We calculated the minimum direct gap, ionisation energy and electron affinity of 17 films that contain sulfur with PW91, using SIESTA. The results are collected in the table. All structures come from a preceding relaxation carried out with PBEsol.

| crystal | crystal structure | film | minimum direct gap (eV) | ionisation energy (eV) | electron affinity (eV) |
|---|---|---|---|---|---|
| HfSO(001) | P2_13 | 11.3 Å | 2.2 | 5.066 | 2.97 |
| Pb2P2S7(001) | C2 | 14.6 Å | 1.9 | 5.781 | 4.00 |
| Mg2Zn3Se2S3(11-20) | R3m | 3.9 Å | 3.3 | 6.184 | 2.88 |
| Li3PS4(100) | I-42m | 5.5 Å | 2.7 | 5.455 | 2.73 |
| Pb5TeSeS3(11-20) | R3m | 4.3 Å | 1.7 | 4.684 | 3.06 |
| Li2LuBiS4(010) | C2/m | 9.6 Å | 1.3 | 4.809 | 3.67 |
| Cu2GeS3(010) | Cc | 11.1 Å | 0.6 | 5.126 | 4.56 |
| Cd5SeS4(11-20) | R3m | 6.2 Å | 1.9 | 5.720 | 3.78 |
| Pb5Te2Se2S(11-20) | R3m | 4.4 Å | 1.5 | 4.702 | 3.22 |
| AlGaS3(010) | C2/m | 7.2 Å | 1.1 | 5.211 | 4.12 |
| Mg3HgTe3S(11-20) | P3m1 | 8.9 Å | 2.0 | 5.423 | 3.40 |
| MgZnCd2S4(11-20) | P3m1 | 8.0 Å | 2.5 | 6.197 | 3.71 |
| K3SbS4(001) | I-43m | 19.2 Å | 2.1 | 5.518 | 3.38 |
| Sn2SeS3(110) | Imm2 | 10.5 Å | 0.7 | 5.724 | 5.08 |
| Pb5Se4S(110) | I4/mmm | 9.1 Å | 0.8 | 4.361 | 3.59 |
| Mg4CdS5(100) | I-4m2 | 8.1 Å | 2.9 | 6.056 | 3.19 |
| Pb3C3S2O7(010) | – | 8 Å, S at the surface | 2.2 | 5.385 | 3.21 |

The electron affinity ranges from 2.73 eV for Li3PS4(100) to 5.08 eV for Sn2SeS3(110). Crystals with a larger electron affinity mostly have a smaller minimum direct gap.

Compare MgZnCd2S4(11-20) with Pb5TeSeS3(11-20). The electron affinity of MgZnCd2S4(11-20) is larger (3.71 eV against 3.06 eV), while its minimum direct gap is larger (2.5 eV against 1.7 eV), contrary to the tendency. We also find the tendency broken for Pb2P2S7(001) relative to Pb5Se4S(110). Even though the electron affinity of Pb2P2S7(001) is larger (4.00 eV, against 3.59 eV for Pb5Se4S(110)), the computed minimum direct gap of Pb2P2S7(001), 1.9 eV, is larger than the 0.8 eV obtained for Pb5Se4S(110). Li2LuBiS4(010) and MgZnCd2S4(11-20) have nearly the same electron affinity (3.67 eV and 3.71 eV) but clearly different minimum direct gap (1.3 eV and 2.5 eV).